### Band gap, volume per atom and elastic constant C13 for a set of crystals that contain potassium

Listed here are 11 crystals that contain potassium together with their band gap, volume per atom and elastic constant C13. The calculations used PBEsol as implemented in the unnamed code.

```json
[
  {"crystal": "K3Ta2NbO9", "structure": "P4/mmm", "band gap (eV)": 1.592, "volume per atom (Å³)": 12.66, "C13 (GPa)": 77},
  {"crystal": "KNaTa2O6", "structure": "P4/mmm", "band gap (eV)": 2.209, "volume per atom (Å³)": 12.47, "C13 (GPa)": 75},
  {"crystal": "K2La2Si3O10", "structure": "I4/mmm", "band gap (eV)": 2.685, "volume per atom (Å³)": 11.42, "C13 (GPa)": 75},
  {"crystal": "KNa2AuO2", "structure": "I4mm", "band gap (eV)": 2.011, "volume per atom (Å³)": 18.14, "C13 (GPa)": 35},
  {"crystal": "KNa2CuO2", "structure": "I4mm", "band gap (eV)": 1.533, "volume per atom (Å³)": 16.77, "C13 (GPa)": 35},
  {"crystal": "KNa2AgO2", "structure": "I4mm", "band gap (eV)": 1.794, "volume per atom (Å³)": 18.17, "C13 (GPa)": 34},
  {"crystal": "KSnSb", "structure": "P6_3mc", "band gap (eV)": 0.280, "volume per atom (Å³)": 35.79, "C13 (GPa)": 15},
  {"crystal": "K3NaS2O8", "structure": "P-3m1", "band gap (eV)": 5.472, "volume per atom (Å³)": 14.53, "C13 (GPa)": 15},
  {"crystal": "K2PdC2", "structure": "P-3m1", "band gap (eV)": 1.338, "volume per atom (Å³)": 23.42, "C13 (GPa)": 11},
  {"crystal": "K4PBr", "structure": "R-3m", "band gap (eV)": 0.000, "volume per atom (Å³)": 39.54, "C13 (GPa)": 6},
  {"crystal": "K2Na3I5", "structure": "I4/mmm", "band gap (eV)": 3.534, "volume per atom (Å³)": 37.17, "C13 (GPa)": 5}
]
```

As a rule, the entries with a larger volume per atom are those with a lower elastic constant C13. KNa2AuO2 and K3NaS2O8 go against this: KNa2AuO2 has the larger volume per atom of the two (18.14 Å³ against 14.53 Å³), yet its elastic constant C13 is higher, 35 GPa against 15 GPa.

Split by whether they contain oxygen, the crystals differ in mean elastic constant C13: 49 GPa for those 7, 9 GPa for the others. In KNa2CuO2 35 GPa, KNa2AgO2 34 GPa, KNa2AuO2 35 GPa, only one element changes, going down a group, but the elastic constant C13 shows no steady direction. The highest elastic constant C13 in the table belongs to K3Ta2NbO9, at 77 GPa, and the lowest to K2Na3I5, at 5 GPa.